Crystals that contain carbon and their calculated densities of states near the Fermi level

For 7 crystals that contain carbon, the densities of states near the Fermi level were calculated with r2SCAN, using Quantum ESPRESSO 7.5. The results are given in the table below. The mean atomic mass follows from the chemical formula alone and is not a result of the calculations.

```
crystal  structure  mean atomic mass (u)  DOS within 0.2 eV of the Fermi level (states/eV per atom)
MoSi2C3       P3m1                 31.36                                                      0.216
WSi2C3        P3m1                 46.01                                                      0.239
HfTiCN      P4/mmm                 63.09                                                      0.273
ZrTiCN      P4/mmm                 41.28                                                      0.284
Ti3MoCN       Imm2                 44.26                                                      0.437
NbSi2C3       P3m1                 30.85                                                      0.450
TiMoCN      P4/mmm                 42.46                                                      0.510
```

In this set of crystals, the density of states near the Fermi level does not follow the mean atomic mass in any recognizable way.

It should be borne in mind that such calculations do not establish whether every one of these crystals can be made. Some are known only on paper.